Minimum direct gaps of crystals that contain aluminium

The minimum direct gaps given below for 10 crystals that contain aluminium were obtained from r2SCAN+D3(BJ) calculations performed with GPAW. The structures employed here were taken from earlier relaxations performed with PBE. Unlike the other columns, the mean atomic mass is obtained from the formula alone and not from the calculations.

| crystal | structure | minimum direct gap (eV) | mean atomic mass (u) |
|---|---|---|---|
| AlInCu2Se4 | P-3m1 | 1.11 | 73 |
| AlGa3O6 | Cm | 3.24 | 33 |
| AlN | wurtzite | 4.77 | 20 |
| AlInCu2O4 | P-3m1 | 1.64 | 42 |
| AlGaIn2O6 | P-6m2 | 2.48 | 42 |
| AlP | zinc blende | 3.77 | 29 |
| Al2Ga3InN6 | P3m1 | 1.43 | 38 |
| Al4Ga4As3P5 | Cm | 1.71 | 48 |
| AlGaIn2S6 | P-6m2 | 0.59 | 52 |
| AlGa2SbP2 | I-4m2 | 0.79 | 58 |

Crystals with a higher mean atomic mass generally have a smaller minimum direct gap, although the trend is not without exceptions. The trend does not hold for AlInCu2Se4 and AlGaIn2S6. The mean atomic mass is higher for AlInCu2Se4 (73 u) than for AlGaIn2S6 (52 u), but the minimum direct gap of AlInCu2Se4, 1.11 eV, is larger than the 0.59 eV of AlGaIn2S6. The values of minimum direct gap span the interval between 0.59 eV, for AlGaIn2S6, and 4.77 eV, for AlN. Of the crystals listed, 5 contain indium. Their minimum direct gap averages 1.45 eV, whereas the remaining crystals average 2.86 eV.